Below are outward shift of the neighbours, defect formation energy, maximum shift of a host atom and gap between filled and empty levels of 10 sulfur vacancies in crystals that contain sulfur. All values were calculated with PBEsol using Quantum ESPRESSO.

| crystal | crystal structure | defect | mean outward shift of neighbours (Å) | defect formation energy (eV) | max. shift of a host atom (Å) | gap between filled and empty levels (eV) |
|---|---|---|---|---|---|---|
| Hg2SeS | P-4m2 | S vacancy, cell of 31 atoms | −0.017 | 1.34 | 0.759 | 0.3 |
| CdZnS2 | R3m | S vacancy (next to 3 Cd and 1 Zn), cell of 27 atoms | −0.300 | 1.92 | 0.579 | 1.9 |
| Pb2SeS | P4/mmm | S vacancy, cell of 31 atoms | −0.078 | 2.14 | 0.385 | 0.0 |
| ZnHgS2 | P6_3mc | S vacancy (next to 1 Hg and 3 Zn), cell of 31 atoms | −0.155 | 2.22 | 1.527 | 0.6 |
| Ge6Te3SeS2 | P1 | S vacancy (site 1 of 2), cell of 23 atoms | −0.042 | 2.25 | 0.756 | 0.0 |
| ZnCd3S4 | Cm | S vacancy (site 1 of 4), cell of 31 atoms | −0.054 | 2.76 | 0.677 | 1.2 |
| ZrS2 | – | S vacancy, sheet, cell of 35 atoms | 0.385 | 2.85 | 0.387 | 0.0 |
| HfSiS | P4/nmm | S vacancy, cell of 23 atoms | 0.010 | 3.69 | 0.053 | 0.0 |
| ZnS | R3m | S vacancy (site 3 of 5), cell of 39 atoms | −0.234 | 3.68 | 0.575 | 1.8 |
| CaSO4 | P6_222 | S vacancy, cell of 35 atoms | −0.281 | 9.27 | 2.693 | 0.6 |

- Crystals with a larger gap between filled and empty levels mostly have a smaller outward shift of the neighbours.
- The S vacancy in Hg2SeS and the S vacancy in Pb2SeS go against this: the S vacancy in Hg2SeS has the larger gap between filled and empty levels (0.3 eV against 0.0 eV), yet its outward shift of the neighbours is larger, −0.017 Å against −0.078 Å.
- Mean outward shift of the neighbours: −0.186 Å for the 4 entries that contain zinc, −0.004 Å for the rest.
- The S vacancy in ZrS2 has the largest outward shift of the neighbours in the table, 0.385 Å, and the S vacancy in CdZnS2 the smallest, −0.300 Å.

All defects are taken as neutral, and the energies refer to atoms exchanged with the pure elements.